**A table of band gaps for crystals that contain rubidium**

We calculated the band gaps of 10 crystals that contain rubidium with PBE, using FLEUR MaX-R8.1, and collected the results in the table. The crystal structures were relaxed beforehand with another method, r2SCAN. The mean atomic mass is not a calculated result. It follows directly from the formula.

\begin{tabular}{lrrr}
\hline
crystal & structure & mean atomic mass (u) & band gap (eV) \\
\hline
RbCd2AsSe & I-4m2 & 92.8 & 0.000 \\
RbHgCl3 & cubic perovskite & 78.5 & 0.000 \\
Rb2KBi & F-43m & 104.8 & 0.209 \\
RbAu & CsCl type & 141.2 & 0.239 \\
RbInTe2 & I4/mcm & 113.9 & 1.158 \\
RbLiSe & half-Heusler & 57.1 & 2.072 \\
Rb2TiCl6 & Fm-3m & 47.9 & 2.143 \\
Rb3NaH4 & Pmmm & 35.4 & 2.383 \\
Rb2SnCl6 & Fm-3m & 55.8 & 2.562 \\
RbKSr2Cl6 & Cmmm & 51.3 & 4.850 \\
\hline
\end{tabular}

Where the band gap is larger, the mean atomic mass is usually lower. One pair that goes against it is RbInTe2 (band gap 1.158 eV, mean atomic mass 113.9 u) and RbHgCl3 (band gap 0.000 eV, mean atomic mass 78.5 u). RbInTe2 has the larger band gap, yet its mean atomic mass is higher. RbAu is another exception: its band gap is larger than that of RbCd2AsSe (0.239 eV against 0.000 eV), yet its mean atomic mass is higher (141.2 u against 92.8 u). With PBE, calculated band gaps tend to come out smaller than measured ones.